# Computed density, minimum direct gap and volume per atom for crystals that contain silicon

Below are the calculated density, minimum direct gap and volume per atom of 10 crystals that contain silicon. All values come from LDA calculations in SIESTA.

| crystal | density (g/cm³) | minimum direct gap (eV) | volume per atom (Å³) |
|---|---|---|---|
| ZnSiAsP (I2_12_12_1) | 4.18 | 1.14 | 19.80 |
| Si2Ge3Sn (I-4m2) | 4.67 | 0.25 | 23.25 |
| TiSi2O6 (C222) | 2.42 | 4.37 | 15.28 |
| SiO2 (C2) | 2.01 | 6.59 | 16.53 |
| Si3N4 (P31c) | 3.22 | 4.56 | 10.35 |
| ZnSiN2 (R-3m) | 6.02 | 3.05 | 8.38 |
| MgSiO3 (R-3) | 3.87 | 6.46 | 8.62 |
| Si3Sn2 (Cm) | 4.26 | 0.29 | 25.06 |
| NiSi3P4 (I-42m) | 3.24 | 0.47 | 17.10 |
| Mg4SiGeO8 (P3m1) | 3.69 | 3.92 | 10.49 |

Crystals with a larger volume per atom mostly have a smaller minimum direct gap. The tendency fails for SiO2 and ZnSiN2. Although SiO2 has the larger volume per atom, 16.53 Å³ against 8.38 Å³, its minimum direct gap of 6.59 eV is larger than the 3.05 eV of ZnSiN2. Among these crystals, the volume per atom is largest for Si3Sn2, at 25.06 Å³, and smallest for ZnSiN2, at 8.38 Å³.